## Calculated density and volume per atom of crystals of three elements

The table below gives the density and volume per atom of 13 crystals of three elements, all calculated with PET-OMAD-S in UPET.

| crystal | density (g/cm³) | volume per atom (Å³) |
|---|---|---|
| TlAsI4 (Cmmm) | 5.30 | 41.06 |
| Mg3PbS4 (R3m) | 3.39 | 25.03 |
| AuPdSn8 (P2/c) | 8.62 | 24.13 |
| Ga2AsP (F-43m) | 4.77 | 21.37 |
| ZrSi3O8 (P3) | 2.26 | 18.59 |
| InCuAg2 (I-4m2) | 9.98 | 16.39 |
| PbGeO3 (Cm) | 7.16 | 15.21 |
| TaNbIr6 (P-6m2) | 20.30 | 14.59 |
| InCuO2 (P3m1) | 6.42 | 13.60 |
| Zr3Si5C8 (P-4) | 4.29 | 12.35 |
| Co8SiGe3 (P-6m2) | 9.13 | 10.88 |
| Nb2MoN3 (P-3m1) | 8.70 | 10.31 |
| Mg2SiO4 (Imma) | 3.45 | 9.69 |

Sorting the crystals by density leaves the volume per atom without any clear pattern. For any crystal, density follows from dividing the mean atomic mass by the volume per atom. When these are given in u and Å³ respectively, a factor of 1.6605 converts the result to g/cm³. Close agreement in density between Mg3PbS4 and Mg2SiO4 (3.39 g/cm³ against 3.45 g/cm³) is not matched in volume per atom, where the values are 25.03 Å³ and 9.69 Å³.